Mean nearest-neighbour distance and density across a set of crystals of four elements

What follows is a table of 17 crystals of four elements together with their mean nearest-neighbour distance and density. The values are not measured but calculated, using PBE as implemented in CP2K. The mean atomic mass is listed alongside the calculated values, although it follows simply from the composition given by the formula.

```json
[
  {"crystal": "CsInTeSe", "structure": "Pmm2", "mean atomic mass (u)": 113.58, "mean nearest-neighbour distance (Å)": 2.9296, "density (g/cm³)": 4.173},
  {"crystal": "Y4AlGaSb6", "structure": "Pm", "mean atomic mass (u)": 98.57, "mean nearest-neighbour distance (Å)": 2.8768, "density (g/cm³)": 5.354},
  {"crystal": "Nb2Ge2BiSb", "structure": "P4mm", "mean atomic mass (u)": 110.30, "mean nearest-neighbour distance (Å)": 2.8072, "density (g/cm³)": 8.969},
  {"crystal": "In2CdTe2Se2", "structure": "Ama2", "mean atomic mass (u)": 107.88, "mean nearest-neighbour distance (Å)": 2.7139, "density (g/cm³)": 5.232},
  {"crystal": "AlGa6InSb8", "structure": "F-43m", "mean atomic mass (u)": 95.89, "mean nearest-neighbour distance (Å)": 2.7112, "density (g/cm³)": 5.119},
  {"crystal": "ZnHgTeSe", "structure": "Pmm2", "mean atomic mass (u)": 118.14, "mean nearest-neighbour distance (Å)": 2.6274, "density (g/cm³)": 6.487},
  {"crystal": "MgZn3CdSe5", "structure": "R3m", "mean atomic mass (u)": 72.77, "mean nearest-neighbour distance (Å)": 2.5266, "density (g/cm³)": 4.694},
  {"crystal": "Ta3Ni3SiGe2", "structure": "P-6", "mean atomic mass (u)": 99.14, "mean nearest-neighbour distance (Å)": 2.4577, "density (g/cm³)": 11.596},
  {"crystal": "TiNbSiC", "structure": "P4/mmm", "mean atomic mass (u)": 45.22, "mean nearest-neighbour distance (Å)": 2.3641, "density (g/cm³)": 5.494},
  {"crystal": "CoNiW2Si8", "structure": "P2/m", "mean atomic mass (u)": 59.17, "mean nearest-neighbour distance (Å)": 2.3345, "density (g/cm³)": 6.797},
  {"crystal": "HfTiCN", "structure": "P4/mmm", "mean atomic mass (u)": 63.09, "mean nearest-neighbour distance (Å)": 2.2098, "density (g/cm³)": 9.565},
  {"crystal": "TiHgSbN", "structure": "P3m1", "mean atomic mass (u)": 96.06, "mean nearest-neighbour distance (Å)": 2.1951, "density (g/cm³)": 6.490},
  {"crystal": "La2FeBiO6", "structure": "R-3", "mean atomic mass (u)": 63.86, "mean nearest-neighbour distance (Å)": 2.1586, "density (g/cm³)": 7.020},
  {"crystal": "ScAlInN3", "structure": "Imm2", "mean atomic mass (u)": 38.13, "mean nearest-neighbour distance (Å)": 2.1410, "density (g/cm³)": 5.684},
  {"crystal": "Si3Ge2SnC2", "structure": "Pmm2", "mean atomic mass (u)": 46.53, "mean nearest-neighbour distance (Å)": 2.0839, "density (g/cm³)": 4.497},
  {"crystal": "ZrAl2PbO6", "structure": "Imm2", "mean atomic mass (u)": 44.84, "mean nearest-neighbour distance (Å)": 1.9896, "density (g/cm³)": 6.801},
  {"crystal": "Li2NbBiO6", "structure": "R-3", "mean atomic mass (u)": 41.18, "mean nearest-neighbour distance (Å)": 1.9869, "density (g/cm³)": 5.821}
]
```

The largest mean nearest-neighbour distance in the table belongs to CsInTeSe and the smallest to Li2NbBiO6, the two values being 2.9296 Å and 1.9869 Å. A tendency can be seen between the two properties, in that a higher mean atomic mass usually comes with a larger mean nearest-neighbour distance. Compare ZnHgTeSe and Y4AlGaSb6. Although the mean atomic mass of ZnHgTeSe is higher (118.14 u against 98.57 u), its mean nearest-neighbour distance (2.6274 Å) is smaller than the 2.8768 Å of Y4AlGaSb6.